Computed data for crystals that contain tin: densities of states near the Fermi level

We calculated the densities of states near the Fermi level of 7 crystals that contain tin with r2SCAN+rVV10 in the unnamed code. The table collects the results. Before the calculations, each structure was relaxed with rVV10. The column of mean atomic mass comes from the formula, not from the calculations.

| crystal | DOS within 0.2 eV of the Fermi level (states/eV per atom) | mean atomic mass (u) |
|---|---|---|
| Sn2Pb2Te3Se3 (Cm) | 0.3 | 127.15 |
| TaSnTeSe3 (P3m1) | 0.7 | 110.70 |
| LuSnPBr (R3m) | 0.5 | 101.14 |
| Ge2Sn3 (R-3m) | 0.5 | 100.28 |
| InSnPBr (R3m) | 0.4 | 86.10 |
| YSnPBr (R3m) | 0.7 | 79.62 |
| GeSn2C2 (R3m) | 0.1 | 66.81 |

Across the table, the mean atomic mass gives no clear indication of the density of states near the Fermi level.